We ran r2SCAN calculations in VASP for 12 crystals of space group R-3m, and the table gives their mean nearest-neighbour distance, effective hole mass and formation energy.

| crystal | mean nearest-neighbour distance (Å) | hole mass (mₑ) | formation energy (eV/atom) |
|---|---|---|---|
| ZrTiO4 | 2.098 | 0.726 | -3.404 |
| ScAlN2 | 2.116 | 0.481 | -1.766 |
| MgGeO2 | 2.190 | 0.538 | -1.698 |
| YAlN2 | 2.207 | 0.462 | -1.496 |
| RbBiO2 | 2.557 | 1.840 | -1.363 |
| RbTaN2 | 2.323 | 0.357 | -0.942 |
| InTlS2 | 2.795 | 0.317 | -0.701 |
| TaAgN2 | 2.098 | 0.346 | -0.647 |
| K4CdAs2 | 2.995 | 2.046 | -0.553 |
| B6As | 1.786 | 0.595 | -0.211 |
| B6Sb | 1.815 | 0.495 | 0.005 |
| B6Bi | 1.823 | 0.454 | 0.165 |

Of all entries, K4CdAs2 has the largest effective hole mass (2.046 mₑ) and InTlS2 the smallest effective hole mass (0.317 mₑ). Knowing the effective hole mass of a crystal in this table tells little about its formation energy. For YAlN2 and B6Bi the effective hole mass is almost the same, 0.462 mₑ and 0.454 mₑ, but the formation energies differ clearly, at -1.496 eV/atom and 0.165 eV/atom.